For 8 crystals of space group I-42m we calculated the band gap and lattice parameter c with WC in GPAW, and the table collects those values.

| crystal | band gap (eV) | c (Å) |
|---|---|---|
| CdCu2SiSe4 | 0.308 | 10.8707 |
| Li2AgPSe4 | 1.175 | 10.8903 |
| CdCu2GeSe4 | 0.000 | 11.0479 |
| AgAu2PSe4 | 0.000 | 11.2120 |
| Ga2CdSiAs4 | 0.295 | 11.2137 |
| Al4As3P | 1.239 | 11.2552 |
| Ga4As3P | 0.643 | 11.2708 |
| In4As3P | 0.000 | 12.0520 |

Take Al4As3P 1.239 eV, Ga4As3P 0.643 eV, In4As3P 0.000 eV. Only one element changes, down the group, and the band gap drops step by step. So here the lattice parameter c doesn't follow the band gap in any obvious way.